Listed here are 10 films that contain sulfur with their minimum direct gap, ionisation energy and electron affinity. All values were calculated with RPBE in GPAW. Geometries come from an earlier relaxation with PBE.

```
crystal            crystal structure                   film  minimum direct gap (eV)  ionisation energy (eV)  electron affinity (eV)
Ge3TeSeS(010)                     Cm                  8.0 Å                    1.150                   4.875                   3.889
PtS(101)                    P4_2/mmc                 15.3 Å                    0.411                   5.345                   4.935
Ti2SO3(100)                        –  9 Å, S at the surface                    0.233                   6.202                   5.971
Pb2SeS(11-20)                   R-3m                  8.6 Å                    1.392                   4.653                   3.288
ZnS(110)                 zinc blende                  3.8 Å                    3.147                   6.070                   2.923
InCuSeS(11-20)                   R3m                  6.0 Å                    0.430                   4.622                   4.192
Cs3Na6B3S2O7(100)                  –  9 Å, S at the surface                    1.890                   3.208                   1.540
BeS(110)                 zinc blende                 12.1 Å                    4.764                   6.388                   1.943
Zn2SeS(11-20)                   P3m1                  5.9 Å                    2.546                   5.988                   3.442
Zn2CdS3(100)                   I-4m2                  3.9 Å                    2.650                   5.893                   3.243
```

At 4.764 eV, the minimum direct gap of BeS(110) is the largest in the table, while Ti2SO3(100) has the smallest, 0.233 eV. Where the electron affinity is larger, the minimum direct gap is in most cases smaller.

For ZnS(110) and Cs3Na6B3S2O7(100), the tendency is reversed. Although ZnS(110) has the larger electron affinity (2.923 eV against 1.540 eV), its minimum direct gap of 3.147 eV is larger than that of Cs3Na6B3S2O7(100), 1.890 eV. Split by whether they contain zinc, the crystals give mean values of minimum direct gap of 2.781 eV for the 3 that do and 1.467 eV for those that do not.